## Table of minimum direct gaps for crystals that contain sulfur

I ran PBE+D3(BJ) calculations in GPAW 26.7.0 for 7 crystals that contain sulfur, and the table gives their minimum direct gaps. The geometries come from a prior relaxation carried out with r2SCAN. Mean atomic masses are taken from the formulas and are not calculated results.

```
crystal  structure  minimum direct gap (eV)  mean atomic mass (u)
AgGaS2       I-42d                     1.09                    60
AlGaS3          Cc                     2.28                    39
Sn2TeS3         C2                     1.56                    77
Cd5HgS6         Cm                     0.80                    80
KInS2         R-3m                     2.14                    55
GeS2O6      P2_1/c                     3.32                    26
Cd5PbS6         Cm                     1.66                    80
```

The minimum direct gap and the mean atomic mass tend to move in opposite directions in this set. An exception to this is Cd5PbS6. Its minimum direct gap (1.66 eV) is larger than that of AgGaS2 (1.09 eV), yet its mean atomic mass (80 u) is higher than the 60 u of AgGaS2. Of the crystals in the table, GeS2O6 has the largest minimum direct gap, at 3.32 eV, and Cd5HgS6 has the smallest minimum direct gap, at 0.80 eV.